### Density of states near the Fermi level and defect formation energy of point defects in crystals that contain hafnium

We calculate the density of states near the Fermi level and defect formation energy of 11 point defects in crystals that contain hafnium with LDA in GPAW 26.7.0, and the following table reports the results.

<table>
<tr><th>crystal</th><th>crystal structure</th><th>defect</th><th>DOS within 0.4 eV of the Fermi level (states/eV per atom)</th><th>defect formation energy (eV)</th></tr>
<tr><td>HfC</td><td>rock salt</td><td>C vacancy, cell of 31 atoms</td><td>0.19</td><td>-0.6</td></tr>
<tr><td>HfNbN2</td><td>P-3m1</td><td>Hf vacancy, cell of 31 atoms</td><td>0.30</td><td>3.3</td></tr>
<tr><td>ZrHfC2</td><td>Pmmn</td><td>Zr vacancy, cell of 31 atoms</td><td>0.26</td><td>9.6</td></tr>
<tr><td>HfTaC2</td><td>R-3m</td><td>Hf-on-Ta antisite, cell of 28 atoms</td><td>0.25</td><td>-0.6</td></tr>
<tr><td>Hf2InC</td><td>P6_3/mmc</td><td>C interstitial, cell of 33 atoms</td><td>0.36</td><td>2.6</td></tr>
<tr><td>HfTaNb2N4</td><td>Pmm2</td><td>Hf vacancy, cell of 31 atoms</td><td>0.30</td><td>3.1</td></tr>
<tr><td>Hf2Si</td><td>I4/mcm</td><td>H interstitial, cell of 25 atoms</td><td>0.41</td><td>-0.9</td></tr>
<tr><td>Hf3Cu4Ge2</td><td>P-62m</td><td>Cu vacancy (9-fold site), cell of 26 atoms</td><td>0.37</td><td>1.1</td></tr>
<tr><td>Hf2Al3Au</td><td>R-3m</td><td>Al vacancy, cell of 23 atoms</td><td>0.77</td><td>2.5</td></tr>
<tr><td>Hf3Nb2Ga3</td><td>P6_3/mcm</td><td>Nb-on-Ga antisite, cell of 32 atoms</td><td>0.58</td><td>1.9</td></tr>
<tr><td>HfNbCN</td><td>R3m</td><td>Nb vacancy, cell of 27 atoms</td><td>0.25</td><td>4.0</td></tr>
</table>

The density of states near the Fermi level spans a range from 0.19 states/eV per atom for the C vacancy in HfC to 0.77 states/eV per atom for the Al vacancy in Hf2Al3Au. Across the table, the density of states near the Fermi level and the defect formation energy vary without a recognizable pattern. The mean density of states near the Fermi level is 0.26 states/eV per atom among the 5 crystals that contain carbon and 0.45 states/eV per atom among the others.

Each defect is neutral, and its energy counts atoms as exchanged with the pure elements.